Computed change in volume per atom and distance to the site's neighbours for point defects in crystals that contain silicon

I've put the change in volume per atom and distance to the site's neighbours of 13 point defects in crystals that contain silicon into the table below. The figures come from PBEsol calculations run in VASP.

| crystal | crystal structure | defect | change in volume (%) | mean distance to neighbours (Å) |
|---|---|---|---|---|
| Si7Ge3C4 | Imm2 | 12.5% N | −1.33 | 1.91 |
| Si5GeC4 | Cm | P-doped, cell of 30 atoms | −0.58 | 1.83 |
| Si5Ge2 | R-3m | 8.33% Ga | −0.01 | 2.39 |
| CoSi | P2_13 | 6.25% Fe | 0.14 | 2.51 |
| Mn2SiS4 | Pnma | Sb-doped, cell of 28 atoms | 0.34 | 2.54 |
| Ti5Si3 | P6_3/mcm | Ge-doped, cell of 32 atoms | 0.35 | 2.72 |
| Zn2SiSnN4 | Pc | 25% Al | 0.54 | 1.90 |
| Hf2SiC | Imm2 | B-doped, cell of 32 atoms | 0.78 | 2.07 |
| Si2GeSnC2 | P3m1 | Al-doped, cell of 24 atoms | 0.99 | 2.13 |
| Si2GeSn3N8 | Imm2 | Sb-doped, cell of 28 atoms | 1.03 | 2.09 |
| MgSiO3 | C2/c | 8.33% N | 1.36 | 1.69 |
| NiSi | P2_13 | 25% Cu | 3.77 | 2.45 |
| WMoSi4 | P2_1/m | 6.25% Bi | 4.20 | 2.75 |

I can't see any clear relation between change in volume per atom and distance to the site's neighbours in this table. The distance to the site's neighbours is largest for WMoSi4 with 6.25% Bi, at 2.75 Å, and smallest for MgSiO3 with 8.33% N, at 1.69 Å.